For this table we took 15 crystals of four elements and ran r2SCAN calculations in VASP 6.6.1 to get their formation energy, density of states near the Fermi level and mean nearest-neighbour distance.

```
crystal,structure,formation energy (eV/atom),DOS within 0.2 eV of the Fermi level (states/eV per atom),mean nearest-neighbour distance (Å)
LaAl2GaSb4,Cm,-0.36,0.06,2.715
WMoSi3Ge,Cm,-0.27,0.08,2.597
PdPt3Si2Ge2,Pm,-0.56,0.24,2.452
TlW2BiO6,Pmm2,-1.53,0.26,2.111
AlRuBi2O6,R-3m,-1.61,0.29,1.999
ZrHfSiGe,Pm,-0.84,0.29,2.614
InAg3Au2Sn2,Pm,-0.04,0.32,2.831
ZrWSi2Ge2,Amm2,-0.15,0.33,2.722
HfTiSi2Ge2,F222,-0.42,0.33,2.623
TaReWP3,Cm,-0.53,0.38,2.444
In2Au2PdSb,R3m,-0.19,0.40,2.728
TaNbMo2P4,Amm2,-0.85,0.45,2.476
Ca3Hf3Sn2C2,P-4m2,-0.43,0.50,2.497
TiAl2CoNi2,Amm2,-0.44,0.59,2.419
Nb3AlPtW3,R3,-0.18,1.12,2.597
```

Between formation energy and density of states near the Fermi level we found no clear relation in this table. The highest density of states near the Fermi level in the table belonged to Nb3AlPtW3 (1.12 states/eV per atom), and the lowest density of states near the Fermi level belonged to LaAl2GaSb4 (0.06 states/eV per atom).